Here we look at 6 crystals that contain arsenic. Their minimum direct gaps were calculated with r2SCAN in GPAW 26.7.0 and are given in the table. The crystal structures had been relaxed with PBEsol before these calculations. The column with the mean atomic mass needs no calculation, since the formula fixes it.

```
crystal	structure	mean atomic mass (u)	minimum direct gap (eV)
Na2SnAs2S6	P-3	46	1.9
K2SnAs2S6	P-3	49	2.0
Al2GaAs3	P3m1	58	1.6
Ga5InAs6	R3	76	0.7
Ga2In4As3P3	Cm	76	0.7
InAgAsCl	I2_12_12_1	83	0.8
```

- Taking only the 3 crystals that contain indium, we get a mean minimum direct gap of 0.7 eV. The other crystals give 1.8 eV.
- As a rule of thumb for this table, the mean atomic mass is lower in crystals whose minimum direct gap is larger.
- InAgAsCl and Ga5InAs6 go against this. Although InAgAsCl has the larger minimum direct gap of the two, 0.8 eV against 0.7 eV, its mean atomic mass is higher, 83 u against 76 u.